Below are 10 crystals that contain aluminium with their effective hole mass, density, band gap and mean nearest-neighbour distance. The values were calculated with TPSS, using VASP 6.6.1.

\begin{tabular}{lrrrrr}
\hline
crystal & structure & hole mass (mₑ) & density (g/cm³) & band gap (eV) & mean nearest-neighbour distance (Å) \\
\hline
Al3AsP2 & Imm2 & 0.37 & 2.80 & 1.5 & 2.39 \\
Al3As2P & Imm2 & 0.33 & 3.24 & 1.5 & 2.41 \\
Al4As3P & Pm & 0.33 & 3.34 & 1.8 & 2.43 \\
AlBN2 & Pca2\_1 & 0.64 & 3.44 & 4.6 & 1.67 \\
Al2SbAs & R3m & 0.21 & 3.93 & 0.6 & 2.53 \\
AlGaO3 & C2/m & 4.15 & 4.71 & 3.4 & 1.81 \\
Al2Ga3InAs6 & P3m1 & 0.15 & 4.73 & 0.3 & 2.49 \\
Al2GaInSb4 & I-42m & 0.10 & 4.84 & 0.6 & 2.70 \\
Al2In3BN6 & P31m & 0.32 & 5.59 & 0.7 & 1.83 \\
AlBiO3 & R3m & 1.39 & 8.44 & 2.4 & 1.96 \\
\hline
\end{tabular}

- Crystals with a larger band gap mostly have a larger effective hole mass as well, though not without exceptions.
- An exception is Al4As3P: its band gap is larger than that of Al3AsP2 (1.8 eV against 1.5 eV), yet its effective hole mass is smaller (0.33 mₑ against 0.37 mₑ).
- The effective hole mass ranges from 0.10 mₑ for Al2GaInSb4 to 4.15 mₑ for AlGaO3.

These results say nothing about whether every crystal here can be made, and some exist only on paper.